Outward shift of the neighbours, maximum shift of a host atom and defect formation energy for a set of selenium vacancies

Calculated outward shift of the neighbours, maximum shift of a host atom and defect formation energy are given for 9 selenium vacancies. The calculations used MACE-MPA-0 and were run in MACE.

```
crystal	crystal structure	defect	mean outward shift of neighbours (Å)	max. shift of a host atom (Å)	defect formation energy (eV)
Cs2Se5	P2_12_12_1	Se vacancy (site 5 of 5), cell of 27 atoms	-0.8	0.949	-0.6
GaIn2Se4	–	Se vacancy (next to 1 Ga), sheet, cell of 27 atoms	-0.5	1.336	0.9
Mg4CdSe5	R3m	Se vacancy (site 1 of 5), cell of 29 atoms	-0.4	1.086	3.6
Zn3Cd3Se2S4	P3m1	Se vacancy (next to 3 Cd and 1 Zn), cell of 35 atoms	-0.3	0.594	2.0
GaInSe2	–	Se vacancy (next to 1 Ga and 2 In), sheet, cell of 47 atoms	-0.1	0.491	1.9
Rh3Pb2Se2	R-3m	Se vacancy, cell of 27 atoms	0.0	0.181	2.2
Sc4Se3S3	–	Se vacancy (6-fold site), sheet, cell of 19 atoms	0.0	0.108	3.8
Mo4Se7S	–	Se vacancy (site 1 of 3), sheet, cell of 35 atoms	0.1	0.095	2.3
PtSnSe4	–	Se vacancy (next to 1 Pt and 2 Sn), sheet, cell of 35 atoms	0.1	0.307	1.0
```

In general, the maximum shift of a host atom is smaller where the outward shift of the neighbours is larger. The relation is a tendency, not a rule. The tendency does not hold for the Se vacancy in PtSnSe4 compared with the Se vacancy in Sc4Se3S3. With a larger outward shift of the neighbours (0.1 Å, against 0.0 Å for the Se vacancy in Sc4Se3S3), the Se vacancy in PtSnSe4 has a larger maximum shift of a host atom, 0.307 Å against 0.108 Å. Only neutral defects are considered. Atoms are exchanged with the pure elements.